The following table contains maximum atomic spin moments for 18 crystals that contain nickel. The values were calculated with VASP 6.6.1 at the r2SCAN level. Prior to these calculations, all structures were relaxed using PBE+U. Mean atomic masses are obtained from the formulas alone and were not calculated.

| crystal | max. spin moment of an atom (μB) | mean atomic mass (u) |
|---|---|---|
| Na3Li3NiO4 (P6_3mc) | 1.58 | 19 |
| NiB2O4F (P3_2) | 1.61 | 20 |
| Li3Mn4NiO8 (C2/m) | 4.26 | 27 |
| NaTiNiO4 (Imma) | 0.99 | 28 |
| AlNi2AsO6 (Cmcm) | 1.69 | 32 |
| LiCdNi2F7 (Imma) | 1.75 | 34 |
| Cr3CdNi8O16 (P-4m2) | 2.11 | 35 |
| Ni2Ag2Si2O7 (Ama2) | 1.70 | 39 |
| BaSrNi3F10 (C2/m) | 1.76 | 39 |
| Zn5Ni3O8 (P3m1) | 1.67 | 39 |
| Rb2CoNiF6 (P4/mmm) | 2.77 | 40 |
| Rb2KNiF5 (P4/mbm) | 1.72 | 40 |
| CsZrNiF7 (Cmcm) | 1.79 | 42 |
| CaLaNi2O5 (P4/mmm) | 1.20 | 42 |
| Ca2NiReO6 (I4/m) | 1.69 | 42 |
| Ca2In2NiO6 (I4/mmm) | 1.25 | 42 |
| Cr2Ni5Ag5O12 (C2) | 2.87 | 47 |
| Ta2Cd2Ni2O9 (P-3c1) | 1.69 | 57 |

The values in the table give no indication of a clear link between the maximum atomic spin moment and the mean atomic mass.